Crystals of three elements and their shear modulus, volume per atom and net spin moment per atom

This table covers 8 crystals of three elements. It gives their shear modulus, volume per atom and net spin moment per atom, calculated with r2SCAN+rVV10. The program was the unnamed code.

| crystal | structure | shear modulus (GPa) | volume per atom (Å³) | net moment per atom (μB) |
|---|---|---|---|---|
| CdCoSe2 | P-4m2 | 13.1 | 23.49 | 0.750 |
| ZnCoTe2 | P-4m2 | 13.3 | 26.21 | 0.000 |
| VSnSe4 | C2/m | 16.1 | 23.38 | 0.186 |
| MnSnSe4 | C2/m | 17.8 | 23.76 | 0.493 |
| ZnCoS2 | P-4m2 | 20.0 | 18.82 | 0.000 |
| Cr2CdS4 | spinel | 33.6 | 19.20 | 0.857 |
| ZrNiF6 | Fm-3m | 39.7 | 15.86 | 0.250 |
| MgCoO3 | R-3 | 96.1 | 9.23 | 0.200 |

As a rule, the shear modulus is lower where the volume per atom is larger. The rule is not strict. An exception: ZnCoTe2 has a larger volume per atom than CdCoSe2 (26.21 Å³ against 23.49 Å³). Its shear modulus is higher all the same (13.3 GPa against 13.1 GPa). The shear modulus is highest for MgCoO3, 96.1 GPa, and lowest for CdCoSe2, 13.1 GPa. Of the crystals listed, 3 contain selenium. Mean shear modulus: 15.7 GPa. Mean for the remainder: 40.5 GPa.